Data for sheets that contain chlorine: minimum direct gap, electron affinity and ionisation energy

Listed here are the minimum direct gap, electron affinity and ionisation energy of 6 sheets that contain chlorine, each value calculated with r2SCAN+D3(BJ) in VASP 6.6.1. For the structures I relied on a prior relaxation with PBE+D3(BJ).

```
crystal           form  minimum direct gap (eV)  electron affinity (eV)  ionisation energy (eV)
MgCl2     single layer                    7.025                     1.6                   8.626
Mg2ZnCl6  single layer                    5.867                     2.6                   8.448
ZnCdCl4   single layer                    4.783                     3.4                   8.233
CdCl2         3 layers                    4.300                     4.1                   8.360
LiBiCl4   single layer                    3.590                     4.4                   7.762
CdHgCl4       2 layers                    3.006                     5.0                   7.996
```

The electron affinity ranges from 1.6 eV for MgCl2 to 5.0 eV for CdHgCl4. The order by minimum direct gap is the order by electron affinity turned around, without exception. A mean electron affinity of 4.2 eV is found for the 3 crystals that contain cadmium, against 2.9 eV for the remaining ones.